Below you'll find band gaps of 12 crystals that contain fluorine, as calculated with HSE06 in VASP 6.6.1. The crystal structures had been relaxed with r2SCAN before these calculations. The column for mean atomic mass doesn't depend on the calculations at all, only on the formula.

<table>
<tr><th>crystal</th><th>mean atomic mass (u)</th><th>band gap (eV)</th></tr>
<tr><td>RbSrCO3F (P-6m2)</td><td>36.0</td><td>6.0</td></tr>
<tr><td>Li2SnF6 (P-31m)</td><td>27.4</td><td>7.8</td></tr>
<tr><td>SrHF (P4/nmm)</td><td>35.9</td><td>4.0</td></tr>
<tr><td>Rb2InCuF6 (Fm-3m)</td><td>46.3</td><td>1.6</td></tr>
<tr><td>CaF2 (Pnma)</td><td>26.0</td><td>10.0</td></tr>
<tr><td>KCdF3 (cubic perovskite)</td><td>41.7</td><td>5.1</td></tr>
<tr><td>La2HSe2F (P-6m2)</td><td>76.0</td><td>2.7</td></tr>
<tr><td>InF (rock salt)</td><td>66.9</td><td>1.6</td></tr>
<tr><td>AsF3 (Fm-3m)</td><td>33.0</td><td>3.9</td></tr>
<tr><td>Ba2CdSe2F2 (P-4m2)</td><td>83.3</td><td>2.9</td></tr>
<tr><td>TlF (rock salt)</td><td>111.7</td><td>3.0</td></tr>
<tr><td>HgHF (P4/nmm)</td><td>73.5</td><td>0.0</td></tr>
</table>

There is a tendency for mean atomic mass and band gap to move in opposite directions: where the mean atomic mass is higher, the band gap is usually smaller. An exception shows up with TlF, whose mean atomic mass of 111.7 u is higher than that of Rb2InCuF6 (46.3 u). Its band gap, 3.0 eV, is nonetheless larger than the 1.6 eV of Rb2InCuF6. For HgHF the band gap is 0.0 eV, the smallest in the set, whereas CaF2 reaches 10.0 eV, the largest.